# Films that contain oxygen: ionisation energy, electron affinity and minimum direct gap

Table of ionisation energy, electron affinity and minimum direct gap for 6 films that contain oxygen. The calculations were done in SIESTA with revPBE. All geometries had been relaxed with r2SCAN before this step.

```
crystal         crystal structure    film  ionisation energy (eV)  electron affinity (eV)  minimum direct gap (eV)
Na3PN2O6(010)                Imm2  10.5 Å                   4.986                   2.563                      2.5
ZrSO(101)                  P4/nmm   9.3 Å                   5.087                   3.696                      1.4
Sc2TaNbO8(001)               Immm   3.4 Å                   5.920                   3.845                      2.2
NbAlO4(010)                  Pbcn  16.9 Å                   6.493                   3.896                      2.7
CdSnO3(11-20)                 R-3   5.5 Å                   6.302                   4.827                      1.5
HfSnO4(110)                I4_1md   9.7 Å                   7.535                   5.045                      2.5
```

The electron affinity runs from 2.563 eV for Na3PN2O6(010) up to 5.045 eV for HfSnO4(110). There is a general tendency for a larger electron affinity to come with a higher ionisation energy. CdSnO3(11-20) and NbAlO4(010) don't fit this. The electron affinity of CdSnO3(11-20) is larger (4.827 eV vs. 3.896 eV), but its ionisation energy of 6.302 eV is lower than the 6.493 eV of NbAlO4(010).